The table below lists the change in volume per atom and distance to the site's neighbours of 16 point defects in crystals that contain gallium. All values were calculated with r2SCAN+SOC in the unnamed plane-wave code.

| crystal | crystal structure | defect | change in volume (%) | mean distance to neighbours (Å) |
|---|---|---|---|---|
| GaCuSiSe4 | I-4 | Zn-doped, cell of 35 atoms | 0.09 | 2.448 |
| Ga4InCu3O8 | Pmm2 | Pb-doped, cell of 32 atoms | 5.40 | 2.199 |
| GaCuTe2 | I-42d | Zn-doped, cell of 40 atoms | 1.60 | 2.653 |
| Ba3Al3Ga2 | P6_3/mmc | Li-doped, cell of 32 atoms | 1.05 | 2.689 |
| Ga3AlAs4 | P-4m2 | 16.7% Sn, +1% biaxial strain in the (001) plane | 2.81 | 2.655 |
| GaInTe2 | I4/mcm | 25% S | -4.98 | 2.292 |
| GaMo2C | P6_3/mmc | Nb-doped, cell of 32 atoms | 0.52 | 2.156 |
| BaGa6Ir | P4/mmm | La-doped, cell of 32 atoms | -1.60 | 3.409 |
| AlGa3O6 | R3 | In-doped, cell of 40 atoms | 2.97 | 2.121 |
| Ga2O3 | C2/m | Hf-doped, cell of 30 atoms | 4.56 | 2.091 |
| Ga2AsP | P-4m2 | 5% Hg | 0.83 | 2.535 |
| Nb2GaC | P6_3/mmc | Hf-doped, cell of 32 atoms | 0.59 | 2.232 |
| Ga3In2Sb5 | R3m | Pb-doped, cell of 30 atoms | 1.31 | 2.912 |
| GaCuO2 | Pna2_1 | 12.5% Al | -0.82 | 1.773 |
| Ti10Ga6C | P-31m | 10% Ta | 0.45 | 2.696 |
| Ta2GaC | P6_3/mmc | Pb-doped, cell of 32 atoms | 1.78 | 3.009 |

In this table the distance to the site's neighbours and the change in volume per atom show no clear relation to each other.